Each of the 14 crystals of space group P4mm in the table was calculated with PBEsol in VASP 6.6.1, and the columns give the maximum zone-centre phonon frequency without LO shift, density, elastic constant C12 and mean nearest-neighbour distance that came out.

| crystal | max. phonon at Γ, no LO shift (cm⁻¹) | density (g/cm³) | C12 (GPa) | mean nearest-neighbour distance (Å) |
|---|---|---|---|---|
| ReMoO6 | 946.90 | 5.81 | 233.6 | 1.84 |
| SrTaNO2 | 707.27 | 7.86 | 99.0 | 2.10 |
| Ba2HfTiO6 | 754.26 | 7.28 | 102.6 | 2.14 |
| MnAl2Mo3 | 355.14 | 7.69 | 123.0 | 2.59 |
| TiAlRhRu | 398.93 | 8.44 | 176.9 | 2.59 |
| Na2Zn2SiSe | 299.30 | 3.85 | 10.1 | 2.67 |
| BaPd2GeP | 260.87 | 7.66 | 60.5 | 2.69 |
| NbReW2 | 245.04 | 16.97 | 209.6 | 2.73 |
| CaIn2Si2 | 324.84 | 3.99 | 37.9 | 2.78 |
| KNaAl2Ge2 | 320.54 | 3.09 | 47.9 | 2.81 |
| Na2Ag2TeSe | 168.25 | 5.64 | 14.4 | 2.88 |
| Rb2Mg2SbP | 293.97 | 3.47 | 7.8 | 3.02 |
| Cs2Mg2SbP | 288.92 | 4.08 | 6.6 | 3.05 |
| CsRbICl | 92.56 | 3.38 | 13.1 | 3.38 |

Crystals with a larger mean nearest-neighbour distance tend to have a lower elastic constant C12, though this is not a strict rule. Compare NbReW2 with SrTaNO2. Although NbReW2 has a larger mean nearest-neighbour distance (2.73 Å versus 2.10 Å), its elastic constant C12 is higher (209.6 GPa versus 99.0 GPa). For the 3 crystals that contain oxygen, the elastic constant C12 averages 145.1 GPa, compared with 64.3 GPa for all the others.